### Calculated density, minimum direct gap and mean nearest-neighbour distance for crystals of three elements

The table below lists the density, minimum direct gap and mean nearest-neighbour distance of 9 crystals of three elements, calculated with PBE in GPAW 26.7.0.

```
crystal	density (g/cm³)	minimum direct gap (eV)	mean nearest-neighbour distance (Å)
Ag3BO3 (R-3c)	6.290	0.941	1.712
YVO4 (I4_1/a)	4.688	2.694	1.843
ZrTiO4 (P-4m2)	5.200	2.429	1.987
GeSn5N8 (Pm)	5.714	0.167	1.996
NbGaC2 (P6_3mc)	5.583	0.996	2.028
HfTiSe4 (Pc)	6.836	0.384	2.577
Cd6Se5S (Cm)	5.266	0.600	2.639
KCdCl3 (Pnma)	3.159	3.689	2.734
Na3I2Br (P-3m1)	3.449	3.311	3.162
```

At one end of the minimum direct gap range stands KCdCl3 with 3.689 eV. At the other end stands GeSn5N8 with 0.167 eV. In general, the larger the minimum direct gap, the lower the density, although the trend is not strict. Compare Ag3BO3 and GeSn5N8: the minimum direct gap is 0.941 eV for Ag3BO3 and 0.167 eV for GeSn5N8, so Ag3BO3 has the larger minimum direct gap. Its density, however, is higher: 6.290 g/cm³ against 5.714 g/cm³.